Minimum direct gap and formation energy of crystals of space group P4/mmm that contain fluorine

Minimum direct gap and formation energy were calculated for 16 crystals of space group P4/mmm that contain fluorine with PBE in VASP and are collected below.

| crystal | minimum direct gap (eV) | formation energy (eV/atom) |
|---|---|---|
| Na2BrF | 4.468 | −1.991 |
| BaCdF4 | 3.957 | −2.981 |
| CaPbF4 | 4.799 | −3.144 |
| CaMgF4 | 6.238 | −3.613 |
| GaHF2 | 1.695 | −1.615 |
| BaSrF4 | 6.548 | −3.887 |
| Na2ClF | 5.127 | −2.157 |
| SrMgF4 | 5.791 | −3.554 |
| CsLiZnF4 | 4.936 | −2.497 |
| AlH2F | 3.869 | −1.146 |
| CsKF2 | 5.107 | −2.634 |
| CsCaLiF4 | 4.460 | −3.041 |
| ScHF2 | 2.973 | −2.708 |
| BaMgF4 | 5.439 | −3.462 |
| Al2InF9 | 4.720 | −3.075 |
| CsNaF2 | 4.145 | −2.457 |

Of all entries, BaSrF4 has the largest minimum direct gap and GaHF2 the smallest (6.548 eV and 1.695 eV). In most rows a higher formation energy goes with a smaller minimum direct gap. Na2ClF and CsCaLiF4 go against the trend. Formation energy: −2.157 eV/atom and −3.041 eV/atom. Minimum direct gap: 5.127 eV and 4.460 eV, so the minimum direct gap of Na2ClF is larger. Na2BrF against ScHF2 is a further case. The formation energy of Na2BrF is higher (−1.991 eV/atom against −2.708 eV/atom), while its minimum direct gap, at 4.468 eV, is larger than the 2.973 eV found for ScHF2.